## Crystals of space group R3m that contain silicon compared by volume per atom and formation energy

I ran PBE calculations in VASP for 16 crystals of space group R3m that contain silicon, and the table collects the resulting volume per atom and formation energy.

| crystal | volume per atom (Å³) | formation energy (eV/atom) |
|---|---|---|
| Si2GeSnO8 | 20.92 | -2.04 |
| Si2Ge3Sn2C | 22.30 | 0.28 |
| SiGePbC | 20.51 | 0.58 |
| Co2NiRuSi8 | 13.49 | -0.40 |
| Co2PtRuSi8 | 14.23 | -0.41 |
| Si2Ge7Sn | 24.26 | 0.05 |
| SiSn2Pb | 33.93 | 0.22 |
| SiC4 | 7.61 | 0.36 |
| Si2GeSn2C3 | 15.93 | 0.38 |
| HfSiC2 | 13.28 | -0.06 |
| V2CoNiSi8 | 14.10 | -0.26 |
| Zr2SiGeO8 | 24.91 | -2.74 |
| SiGe3 | 22.85 | 0.02 |
| Si6Ge3PbC4 | 15.15 | 0.18 |
| TiNbSiC | 13.67 | -0.61 |
| Si4Ge7Sn3 | 25.22 | 0.09 |

Knowing the volume per atom of a crystal in this table does not help much in guessing its formation energy. The largest volume per atom in the table belongs to SiSn2Pb, at 33.93 Å³, and the smallest to SiC4, at 7.61 Å³. The 6 crystals that contain tin have a mean volume per atom of 23.76 Å³, the others one of 15.98 Å³.